The table below lists the minimum direct gaps of 12 crystals of space group P4/mmm, calculated with r2SCAN0 in VASP. The geometries used here come from an earlier relaxation with PBE. Note on the columns: the mean atomic mass is obtained from the formula, not from the calculations.

| crystal | minimum direct gap (eV) | mean atomic mass (u) |
|---|---|---|
| Ba2ZrSnO6 | 6.1 | 58 |
| Ba2ZrHfO6 | 6.0 | 64 |
| Cs2LiLaCl6 | 6.0 | 62 |
| AlTlH4 | 4.9 | 39 |
| Ce3HfO8 | 4.5 | 61 |
| Ce3TiO8 | 3.8 | 50 |
| Ce3SnO8 | 3.7 | 56 |
| Ba2ScTaO6 | 3.5 | 60 |
| ScAlN2 | 2.9 | 25 |
| YSc2InN4 | 2.4 | 44 |
| YSc2GaN4 | 2.4 | 38 |
| YSc2AlN4 | 2.3 | 33 |

Reading down the minimum direct gap column, the largest value is that of Ba2ZrSnO6, 6.1 eV, and the smallest value is that of YSc2AlN4, 2.3 eV. The mean atomic mass and the minimum direct gap tend to rise together: where the mean atomic mass is higher, the minimum direct gap is usually larger too. The trend does not hold for every pair. Ba2ScTaO6 has the higher mean atomic mass (60 u against 39 u), yet its minimum direct gap is smaller than that of AlTlH4 (3.5 eV against 4.9 eV). Split the table into the 4 crystals that contain nitrogen and the rest. The mean minimum direct gap is 2.5 eV for the first group and 4.8 eV for the second.